Calculated transverse speed of sound and Young's modulus of crystals of space group Imm2

We report the transverse speed of sound and Young's modulus of 11 crystals of space group Imm2. Every value results from a calculation with PET-MAD-S 1.6 in UPET.

| crystal | transverse speed of sound (km/s) | Young's modulus (GPa) |
|---|---|---|
| SnPb2C3 | 2.68 | 156 |
| Al2Ga3Sb3N2 | 2.60 | 94 |
| Al5P4N | 4.83 | 146 |
| Nb2AsP | 3.59 | 235 |
| TaNbVC3 | 4.06 | 384 |
| Ga2BP3 | 4.25 | 174 |
| Be4CdSe4S | 3.11 | 108 |
| HfTaNbC3 | 3.78 | 414 |
| AlGa4P5 | 3.60 | 122 |
| AlGa4Sb5 | 2.30 | 70 |
| GaIn2Sb2As | 1.84 | 61 |

A higher Young's modulus mostly goes with a higher transverse speed of sound in this set. The trend does not hold for Nb2AsP and Al5P4N. Although the Young's modulus of Nb2AsP is higher (235 GPa against 146 GPa), its transverse speed of sound is lower (3.59 km/s against 4.83 km/s). Another exception involves AlGa4P5 and SnPb2C3. Here SnPb2C3 shows the higher Young's modulus, 156 GPa against 122 GPa, and nevertheless a lower transverse speed of sound, 2.68 km/s against 3.60 km/s for AlGa4P5. For the 3 entries that contain niobium, the average Young's modulus comes to 344 GPa, while the remaining entries average 116 GPa. The highest Young's modulus belongs to HfTaNbC3 (414 GPa) and the lowest Young's modulus to GaIn2Sb2As (61 GPa).